# Computed bulk modulus, mean nearest-neighbour distance and transverse speed of sound for crystals of space group Pmmm that contain oxygen

For 7 crystals of space group Pmmm that contain oxygen, the table gives the bulk modulus, mean nearest-neighbour distance and transverse speed of sound, all calculated in UPET at the PET-OMat-S level.

| crystal | bulk modulus (GPa) | mean nearest-neighbour distance (Å) | transverse speed of sound (km/s) |
|---|---|---|---|
| HfV3O8 | 220.40 | 1.96 | 4.3 |
| Ti2TaVO8 | 203.28 | 1.97 | 3.9 |
| TiTa2NbO8 | 217.76 | 2.01 | 3.8 |
| Ta3WO8 | 220.82 | 2.02 | 2.9 |
| Nb3WO8 | 229.48 | 2.04 | 3.6 |
| HfNb2VO8 | 202.65 | 2.04 | 3.5 |
| Hf3VO8 | 258.34 | 2.14 | 3.4 |

The mean nearest-neighbour distance ranges from 1.96 Å for HfV3O8 up to 2.14 Å for Hf3VO8. On the whole, a larger mean nearest-neighbour distance goes along with a lower transverse speed of sound in this table. Nb3WO8 doesn't follow this tendency: its mean nearest-neighbour distance is larger than that of Ta3WO8 (2.04 Å against 2.02 Å), yet its transverse speed of sound is higher (3.6 km/s against 2.9 km/s).